Table of maximum shift of a host atom, defect formation energy, outward shift of the neighbours and density of states near the Fermi level for point defects in crystals that contain iridium

These are my PBEsol results from Quantum ESPRESSO for 8 point defects in crystals that contain iridium, listing the maximum shift of a host atom, defect formation energy, outward shift of the neighbours and density of states near the Fermi level of each.

| crystal | crystal structure | defect | max. shift of a host atom (Å) | defect formation energy (eV) | mean outward shift of neighbours (Å) | DOS within 0.4 eV of the Fermi level (states/eV per atom) |
|---|---|---|---|---|---|---|
| AlIr | CsCl type | Ir-on-Al antisite, cell of 32 atoms | 0.05 | 5.7 | 0.050 | 0.4 |
| LaIrSi3 | I4mm | Si vacancy (4-fold site), cell of 24 atoms | 0.07 | 2.5 | 0.030 | 0.4 |
| Al3CoNiIr | P4mm | Co vacancy, cell of 23 atoms | 0.07 | 1.1 | −0.021 | 0.4 |
| IrO2 | Cmmm | O vacancy (site 1 of 2), +1% biaxial strain in the (110) plane, cell of 23 atoms | 0.09 | 3.7 | −0.076 | 0.5 |
| CaHfZnIr | F-43m | Ir-on-Zn antisite, cell of 32 atoms | 0.10 | −1.1 | −0.039 | 0.5 |
| VIr | P4/mmm | Ir vacancy, +0.75% biaxial strain in the (001) plane, cell of 31 atoms | 0.16 | 3.4 | −0.009 | 1.1 |
| MnIrSb | half-Heusler | Ir vacancy, cell of 23 atoms | 0.17 | 1.2 | −0.137 | 0.5 |
| TiIrO4 | Cmmm | O vacancy (next to 1 Ir and 2 Ti), cell of 23 atoms | 0.51 | 3.8 | −0.041 | 0.4 |

The outward shift of the neighbours and the maximum shift of a host atom run against each other fairly well: a larger outward shift of the neighbours mostly means a smaller maximum shift of a host atom, with some exceptions. One case that doesn't fit is the Ir vacancy in VIr compared with the O vacancy in IrO2. The outward shift of the neighbours of the Ir vacancy in VIr is −0.009 Å and that of the O vacancy in IrO2 is −0.076 Å, but the maximum shift of a host atom of the Ir vacancy in VIr (0.16 Å) is larger than the 0.09 Å of the O vacancy in IrO2. The maximum shift of a host atom ranges from 0.05 Å for the Ir-on-Al antisite in AlIr up to 0.51 Å for the O vacancy in TiIrO4. These are neutral defects. Their energies are for atoms exchanged with the pure elements.